Calculated minimum direct gaps of crystals of space group Cmmm

This table collects calculated minimum direct gaps for 9 crystals of space group Cmmm, obtained with PBE as implemented in ABINIT. The crystal structures were relaxed with PBEsol before these calculations. The column of mean atomic mass derives from the chemical formula rather than from the calculations.

```
crystal  mean atomic mass (u)  minimum direct gap (eV)
TiSiO4                     23                     1.15
Sc3GaN4                    33                     0.51
Si3CO8                     19                     2.10
HfSi3O8                    33                     3.41
TiSi3O8                    22                     1.83
Sc3AlN4                    27                     0.27
HfSnO4                     60                     2.36
TiGeO4                     31                     1.31
ZrSi3O8                    25                     3.01
```

Of all entries, HfSi3O8 has the largest minimum direct gap (3.41 eV) and Sc3AlN4 the smallest (0.27 eV). Sorting the entries by mean atomic mass gives no recognizable pattern in the minimum direct gap. Averaged over the 5 crystals that contain silicon, the minimum direct gap is 2.30 eV, compared with 1.11 eV for the rest. Down one group of the periodic table, with all else unchanged, the minimum direct gap increases at every step: TiSi3O8 1.83 eV, ZrSi3O8 3.01 eV, HfSi3O8 3.41 eV.